### Calculated effective electron masses for crystals of three elements

We run RPBE calculations in VASP on 19 crystals of three elements and collect their effective electron masses in the table below. We don't relax the structures in these runs. That step uses PBEsol, a different method, and happens first. The formula alone fixes the mean atomic mass, so that column needs no calculation.

| crystal | structure | electron mass (mₑ) | mean atomic mass (u) |
|---|---|---|---|
| Tl3AsSe3 | R3m | 0.25 | 132 |
| CdPbSe2 | R-3m | 0.20 | 119 |
| Tl3AsS3 | R3m | 0.34 | 112 |
| RbSrI3 | Pnma | 0.70 | 111 |
| BaInAs | P3m1 | 0.44 | 109 |
| Y2Ge2Te5 | P-3m1 | 0.53 | 107 |
| Sc2Ge2Te5 | P-3m1 | 0.49 | 97 |
| HfNiSi | half-Heusler | 0.63 | 88 |
| PtGeO3 | Cc | 0.75 | 63 |
| TaSbO5 | I4mm | 0.93 | 55 |
| LiAgCl2 | P4/mmm | 0.31 | 46 |
| Ge2SnN4 | P2_1/m | 0.19 | 46 |
| Ti2Sb2O7 | Fd-3m | 0.74 | 41 |
| YNbO4 | P4/nbm | 3.53 | 41 |
| HfSi3C4 | P3m1 | 0.43 | 39 |
| Si2Sb2O7 | Fd-3m | 0.39 | 37 |
| SnSiO4 | F-43m | 0.48 | 35 |
| Sc5GaN6 | C2/m | 0.27 | 32 |
| MgSiN2 | Pna2_1 | 0.36 | 20 |

Sorting by mean atomic mass doesn't sort the crystals by effective electron mass in any clear way.